## Table of calculated density of states near the Fermi level, phonon-limited resistivity at 300 K and lattice parameter a for crystals with the cubic Laves structure

All values of density of states near the Fermi level, phonon-limited resistivity at 300 K and lattice parameter a in the table refer to 12 crystals with the cubic Laves structure and were computed with the unnamed plane-wave code at the PBEsol level.

| crystal | DOS within 0.2 eV of the Fermi level (states/eV per atom) | resistivity from phonons at 300 K (μΩ cm) | a (Å) |
|---|---|---|---|
| NaAg2 | 0.270 | 5 | 7.8515 |
| NaAu2 | 0.228 | 9 | 7.8014 |
| HfMo2 | 0.522 | 12 | 7.4917 |
| LiPt2 | 0.367 | 16 | 7.3479 |
| V2W | 0.538 | 16 | 6.9216 |
| ScAl2 | 0.606 | 19 | 7.5265 |
| CaNi2 | 0.906 | 23 | 7.0670 |
| YRh2 | 0.552 | 25 | 7.4436 |
| CaPt2 | 0.709 | 26 | 7.6037 |
| LaNi2 | 0.592 | 31 | 7.2334 |
| LaMg2 | 0.933 | 64 | 8.6825 |
| YIr2 | 0.606 | 73 | 7.4935 |

Of all entries, LaMg2 shows the highest density of states near the Fermi level, 0.933 states/eV per atom, and NaAu2 the lowest, 0.228 states/eV per atom. In general, a higher phonon-limited resistivity at 300 K goes along with a higher density of states near the Fermi level in this set. For LaNi2 and CaNi2 the tendency does not hold. With 31 μΩ cm, the phonon-limited resistivity at 300 K of LaNi2 is higher than the 23 μΩ cm of CaNi2, yet its density of states near the Fermi level, 0.592 states/eV per atom, is lower than 0.906 states/eV per atom. An additional exception appears for YRh2 and ScAl2, where the higher phonon-limited resistivity at 300 K belongs to YRh2 (25 μΩ cm, as opposed to 19 μΩ cm) even though the density of states near the Fermi level of YRh2 is lower (0.552 states/eV per atom compared with 0.606 states/eV per atom).